What follows is a table of defect formation energy and outward shift of the neighbours for 15 point defects in crystals that contain oxygen, all of it calculated with PBE in VASP.

| crystal | crystal structure | defect | defect formation energy (eV) | mean outward shift of neighbours (Å) |
|---|---|---|---|---|
| Y2TaNbO8 | C2 | O vacancy (site 3 of 4), cell of 23 atoms | 6.25 | -0.136 |
| Sr2TaAlO6 | Fm-3m | Al-on-Ta antisite, cell of 40 atoms | 4.81 | -0.034 |
| LiCrO2 | C2/m | Cr-on-Li antisite, cell of 32 atoms | 4.25 | -0.004 |
| HfWO4 | P4/mmm | Hf-on-W antisite, cell of 24 atoms | -6.15 | 0.032 |
| Ta2O5 | Cmmm | O vacancy (site 1 of 3), cell of 27 atoms | 5.76 | 0.056 |
| BeSO4 | I-4 | O vacancy, cell of 29 atoms | 3.01 | 0.060 |
| SnSiO4 | P-42_1m | Sn vacancy, cell of 23 atoms | 9.39 | 0.074 |
| MgSiO3 | R32 | Mg vacancy, cell of 39 atoms | 7.57 | 0.088 |
| BaZrO3 | P4/mmm | Ba vacancy, +1.5% biaxial strain in the (001) plane, cell of 29 atoms | 8.22 | 0.104 |
| Mg2CdO3 | I-4m2 | O vacancy (next to 4 Mg), cell of 29 atoms | 5.74 | 0.113 |
| CaCu2O3 | Pmmn | Ca vacancy, cell of 23 atoms | 6.83 | 0.157 |
| BiSbAs2O10 | P-1 | Sb-on-As antisite, cell of 28 atoms | 0.52 | 0.173 |
| MgO | wurtzite | Mg vacancy, +2.25% biaxial strain in the (0001) plane, cell of 35 atoms | 3.09 | 0.199 |
| ZnO | wurtzite | Zn vacancy, cell of 35 atoms | 5.24 | 0.217 |
| Ta3VO8 | Cmmm | Ta vacancy (site 2 of 2), cell of 23 atoms | 2.90 | 0.220 |

Of all the crystals in the table, the Ta vacancy in Ta3VO8 has the largest outward shift of the neighbours, 0.220 Å. The smallest outward shift of the neighbours, -0.136 Å, belongs to the O vacancy in Y2TaNbO8. The defect formation energy tells me little about the outward shift of the neighbours here. The two do not seem to be related in any clear way. The defects carry no charge, and their energies refer to atoms exchanged with the pure elements.